# Table of band gaps for crystals that contain oxygen

Here we look at 16 crystals that contain oxygen. Their band gaps were calculated with PBEsol in Quantum ESPRESSO 7.5 and are given in the table. The calculations start from structures that had already been relaxed with PBE. The column with the mean atomic mass needs no calculation, since the formula fixes it.

```json
[
  {"crystal": "Sc2TaNbO8 (P2)", "band gap (eV)": 3.6, "mean atomic mass (u)": 40.98},
  {"crystal": "SrZr2PbO6 (Pmm2)", "band gap (eV)": 3.3, "mean atomic mass (u)": 57.33},
  {"crystal": "HfAl2PbO6 (Imm2)", "band gap (eV)": 3.1, "mean atomic mass (u)": 53.56},
  {"crystal": "ScNbPb2O6 (Amm2)", "band gap (eV)": 2.8, "mean atomic mass (u)": 64.83},
  {"crystal": "ScGaO3 (Cm)", "band gap (eV)": 2.7, "mean atomic mass (u)": 32.54},
  {"crystal": "SnSiO4 (R-3m)", "band gap (eV)": 2.6, "mean atomic mass (u)": 35.13},
  {"crystal": "TaAlO4 (I-4m2)", "band gap (eV)": 2.3, "mean atomic mass (u)": 45.32},
  {"crystal": "ZrHfPb2O6 (P4/mmm)", "band gap (eV)": 2.3, "mean atomic mass (u)": 78.01},
  {"crystal": "Na2LiN3O6 (Imm2)", "band gap (eV)": 2.2, "mean atomic mass (u)": 15.91},
  {"crystal": "Na4IrO4 (I4/m)", "band gap (eV)": 0.4, "mean atomic mass (u)": 38.69},
  {"crystal": "AlGaCuO4 (R3m)", "band gap (eV)": 0.0, "mean atomic mass (u)": 32.04},
  {"crystal": "ZrTiNbO6 (P3m1)", "band gap (eV)": 0.0, "mean atomic mass (u)": 36.44},
  {"crystal": "BeCu4O6 (R-3m)", "band gap (eV)": 0.0, "mean atomic mass (u)": 32.65},
  {"crystal": "Nb2CO (P-6m2)", "band gap (eV)": 0.0, "mean atomic mass (u)": 53.46},
  {"crystal": "WSnO4 (P4/mmm)", "band gap (eV)": 0.0, "mean atomic mass (u)": 61.09},
  {"crystal": "PtSO (Cmmm)", "band gap (eV)": 0.0, "mean atomic mass (u)": 81.05}
]
```

We see no clear link between the band gap and the mean atomic mass among these crystals. It is well known that PBEsol usually underestimates band gaps compared with measurement.